# Films that contain titanium: calculated work function, surface energy and mean nearest-neighbour distance

The table lists the work function, surface energy and mean nearest-neighbour distance of 17 films that contain titanium. All values were calculated with PBEsol in VASP 6.6.1.

```
crystal,crystal structure,film,work function (eV),surface energy (J/m²),mean nearest-neighbour distance (Å)
TiVO4(100),Cmmm,6.4 Å,5.5,0.3,1.82
TiAsTe(100),Immm,3.5 Å,4.5,0.9,2.53
TiPdSi2(100),Pmn2_1,9.8 Å,4.4,1.3,2.49
HfTiSi(001),Cmcm,4.3 Å,3.8,1.6,2.66
TiAl2Cu(100),Pmn2_1,4.1 Å,4.4,1.7,2.52
Ti2SiGe(010),P-6m2,7.0 Å,3.5,1.7,2.44
TiSi(100),Cmmm,7.3 Å,3.9,1.7,2.62
TiCo(110),CsCl type,16.6 Å,4.2,2.0,2.49
TiAlCo2(110),P4/mmm,8.3 Å,4.6,2.0,2.42
TiNiSn(110),half-Heusler,10.4 Å,4.4,2.1,2.48
TiAl2Co2(110),I4mm,4.0 Å,4.5,2.1,2.37
Ti2Mo2CN(100),I-4m2,6.3 Å,4.1,2.2,2.00
ZrTi2(10-10),P6/mmm,4.0 Å,3.6,2.2,2.67
Ti2O(11-20),CdI2 type,5.9 Å,3.2,2.4,2.00
ZrTi4N5(001),Immm,22.8 Å,3.0,2.9,2.08
TiCo2MoSi2(010),Pmc2_1,20.6 Å,4.1,3.1,2.34
TiW2(0001),CdI2 type,11.0 Å,4.1,4.0,2.60
```

The mean nearest-neighbour distance of ZrTi2(10-10) is 2.67 Å, the largest in the table. The mean nearest-neighbour distance of TiVO4(100) is 1.82 Å, the smallest. In this table, the mean nearest-neighbour distance and the surface energy show no clear relation.